The table gives calculated change in volume per atom and gap between filled and empty levels for 17 point defects in crystals that contain oxygen. The calculations were done in the unnamed code at the r2SCAN level.

| crystal | crystal structure | defect | change in volume (%) | gap between filled and empty levels (eV) |
|---|---|---|---|---|
| SrHfO3 | I4/mcm | Ba-doped, cell of 40 atoms | 0.85 | 4.6 |
| In2Si2O7 | Fd-3m | Ge-doped, cell of 44 atoms | 1.25 | 2.6 |
| LuVO4 | I4_1/a | 12.5% Se | 15.40 | 1.4 |
| AlGaBi2O6 | R3 | Sn-doped, cell of 40 atoms | −0.67 | 0.9 |
| SnO2 | rutile | 12.5% Se | 13.85 | 0.2 |
| YTaO4 | P2/c | 6.25% Se | 12.09 | 3.7 |
| La2MgGeO6 | R-3 | In-doped, cell of 40 atoms | 3.29 | 0.0 |
| TiO2 | P4_2/mnm | F-doped, cell of 24 atoms | 1.20 | 0.0 |
| CdSnO3 | R-3 | Al-doped, cell of 40 atoms | −2.09 | 0.0 |
| ZnMoO4 | P2/c | S-doped, cell of 48 atoms | 2.79 | 1.6 |
| Cu2O | Pn-3m | 3.12% Ge | 1.02 | 0.0 |
| ScB3O6 | C2 | Pb-doped, cell of 40 atoms | 1.85 | 0.5 |
| ScTaO4 | P2/c | Re-doped, cell of 24 atoms | −0.23 | 0.6 |
| Mg2SiSnO6 | R3 | Sb-doped, cell of 40 atoms | 4.88 | 0.1 |
| MgGa2O4 | Imma | Zn-doped, cell of 56 atoms | 0.54 | 0.0 |
| AlAgO2 | R-3m | Sn-doped, cell of 28 atoms | 5.47 | 0.0 |
| TaInO4 | P2/c | 6.25% P | 5.31 | 1.0 |

In this table we could not see any clear relation between the gap between filled and empty levels and the change in volume per atom.